This exercise uses 7 sulfur-doped crystals that contain nitrogen. Their distance to the site's neighbours and maximum gap near the Fermi level come from calculations with r2SCAN in GPAW 26.7.0.

| crystal | crystal structure | defect | mean distance to neighbours (Å) | max. gap near the Fermi level (eV) |
|---|---|---|---|---|
| Si3Ge3N8 | R-3m | S-doped, cell of 28 atoms | 2.217 | 1.164 |
| BN | wurtzite | S-doped, cell of 36 atoms | 1.795 | 4.587 |
| Mg2SiGeN4 | Pc | S-doped, cell of 32 atoms | 2.302 | 3.135 |
| InAlN2 | Cm | S-doped, cell of 36 atoms | 2.390 | 1.504 |
| Si2GeN4 | Imma | S-doped, cell of 28 atoms | 2.215 | 1.518 |
| Si3N4 | I-43d | S-doped, cell of 28 atoms | 2.116 | 3.564 |
| AlIn2N3 | P3m1 | S-doped, cell of 36 atoms | 2.485 | 0.583 |

The maximum gap near the Fermi level ranges from 0.583 eV for S-doped AlIn2N3 to 4.587 eV for S-doped BN. Sort the crystals by distance to the site's neighbours. The maximum gap near the Fermi level then mostly falls. So a larger distance to the site's neighbours tends to mean a smaller maximum gap near the Fermi level. The trend fails for S-doped Mg2SiGeN4 and S-doped Si3Ge3N8. Their distance to the site's neighbours values are 2.302 Å and 2.217 Å. Their maximum gap near the Fermi level values are 3.135 eV and 1.164 eV. The maximum gap near the Fermi level of S-doped Mg2SiGeN4 is larger, although its distance to the site's neighbours is larger.